## Results for crystals that contain oxygen: net spin moment per atom and formation energy

This entry records net spin moment per atom and formation energy of 8 crystals that contain oxygen. The values were calculated with PBE, using CP2K 2026.2.

| crystal | net moment per atom (μB) | formation energy (eV/atom) |
|---|---|---|
| TiFeO3 (R3m) | 0.000 | -1.79 |
| MgCd2Cu3O6 (P3m1) | 0.000 | -0.87 |
| LaLu2TiO6 (P3m1) | 0.100 | -3.13 |
| Li2CoNiO4 (P-3m1) | 0.128 | -1.36 |
| TiVO4 (Cm) | 0.167 | -2.68 |
| MgOsO3 (R-3) | 0.200 | -1.46 |
| MgZn2Cd2CoO6 (Cm) | 0.262 | -1.29 |
| AlFeBiAsO6 (R3) | 0.500 | -1.53 |

The data gave no sign of a clear link between formation energy and net spin moment per atom.